# Calculated Poisson's ratio and shear modulus of crystals of space group R3 that contain oxygen

Calculations with SevenNet-l3i5, performed in SevenNet, provide the Poisson's ratio and shear modulus of the 11 crystals of space group R3 that contain oxygen shown below.

\begin{tabular}{lrr}
\hline
crystal & Poisson's ratio & shear modulus (GPa) \\
\hline
YAlO3 & 0.2770 & 68 \\
LuScAlBiO6 & 0.3034 & 65 \\
Lu2ScAlO6 & 0.3061 & 76 \\
TiZn2GeO6 & 0.3091 & 78 \\
TiAlBi2O6 & 0.3216 & 41 \\
GdGa3O6 & 0.3302 & 59 \\
In2CdGeO6 & 0.3405 & 52 \\
In2GeSnO6 & 0.3437 & 44 \\
NaNb2CuO6 & 0.3772 & 35 \\
KNaTaNbO6 & 0.4002 & 29 \\
ZnCuSi2O6 & 0.4125 & 33 \\
\hline
\end{tabular}

Crystals with a higher shear modulus generally have a lower Poisson's ratio. The tendency does not hold for TiZn2GeO6 and YAlO3: TiZn2GeO6 has the higher shear modulus of the two, 78 GPa against 68 GPa, but its Poisson's ratio, 0.3091, is higher than that of YAlO3, 0.2770. In the case of In2CdGeO6 and TiAlBi2O6, too, the expected relation does not hold. The shear modulus of In2CdGeO6 is higher (52 GPa versus 41 GPa for TiAlBi2O6), but the Poisson's ratio of In2CdGeO6 is higher (0.3405 versus 0.3216).